For 11 crystals that contain hafnium, the table reports the Fermi velocity, Debye temperature, Poisson's ratio and density of states near the Fermi level as calculated with PBE in CP2K.

```
crystal             mean Fermi velocity (×10⁵ m/s)  elastic Debye temperature (K)  Poisson's ratio  DOS within 0.2 eV of the Fermi level (states/eV per atom)
Hf2PC (P-3m1)                                  3.4                         374.46            0.296                                                      0.500
ZrHfN2 (P-6m2)                                 4.6                         551.99            0.252                                                      0.265
Hf2AlGa (Cmmm)                                 4.7                         301.18            0.273                                                      0.680
HfC (NiAs type)                                4.8                         468.41            0.239                                                      0.221
Hf2SiC (P4/mmm)                                4.9                         405.68            0.238                                                      0.155
HfGeN2 (P4/mmm)                                7.0                         428.28            0.307                                                      0.351
HfNbC2 (P4/mmm)                                7.1                         637.45            0.201                                                      0.300
HfAl3 (Cu3Au type)                             8.2                         403.52            0.248                                                      0.433
HfAs (rock salt)                               8.3                         293.80            0.291                                                      0.461
HfP (rock salt)                                8.9                         365.88            0.263                                                      0.414
Hf2CN (P4/mmm)                                 9.2                         553.34            0.192                                                      0.214
```

No crystal here exceeds HfGeN2 in Poisson's ratio (0.307), and none falls below Hf2CN (0.192). As a rule, the density of states near the Fermi level is higher where the Poisson's ratio is higher, with some exceptions.

One exception involves HfGeN2 and Hf2AlGa. The Poisson's ratio of HfGeN2 (0.307) exceeds that of Hf2AlGa (0.273), while its density of states near the Fermi level (0.351 states/eV per atom) is lower than that of Hf2AlGa (0.680 states/eV per atom). A mean Poisson's ratio of 0.233 holds for the 5 crystals that contain carbon, against 0.272 for the rest.